For 10 crystals that contain copper, we calculate the density of states near the Fermi level and formation energy with PBEsol, running the calculations in Quantum ESPRESSO 7.5, and collect the results in the table below. The formula alone fixes the mean atomic mass, so this column is not a computed result.

```
crystal          DOS within 0.2 eV of the Fermi level (states/eV per atom)  mean atomic mass (u)  formation energy (eV/atom)
TiCu (R-3m)                                                            1.1                 55.71                       0.100
Co2CuAg3 (P2/m)                                                        0.9                 84.17                       0.376
CuSe2 (Pnnm)                                                           0.5                 73.83                      -0.110
Cu3Pt2 (R-3m)                                                          0.5                116.16                      -0.046
Al7Cu (P-6m2)                                                          0.4                 31.55                       0.007
Hf2Al3Cu (Cm)                                                          0.4                 83.58                      -0.413
Cu2PF (R-3m)                                                           0.3                 44.27                      -0.472
Cu6Au (R-3m)                                                           0.3                 82.61                       0.061
SrCuPt (Imma)                                                          0.3                115.42                      -0.495
InCu3O2 (R-3m)                                                         0.1                 56.24                      -0.427
```

Where the formation energy is higher, the density of states near the Fermi level tends to be higher too. With a formation energy of 0.061 eV/atom, Cu6Au outranks CuSe2 at -0.110 eV/atom. Its density of states near the Fermi level, however, comes out lower: 0.3 states/eV per atom for Cu6Au against 0.5 states/eV per atom for CuSe2. Compare InCu3O2 with SrCuPt and the rule fails again. The formation energy is higher for InCu3O2, -0.427 eV/atom rather than -0.495 eV/atom. The density of states near the Fermi level, however, is lower for InCu3O2: 0.1 states/eV per atom, where SrCuPt has 0.3 states/eV per atom. TiCu has the highest density of states near the Fermi level in the table, 1.1 states/eV per atom, while InCu3O2 has the lowest, 0.1 states/eV per atom.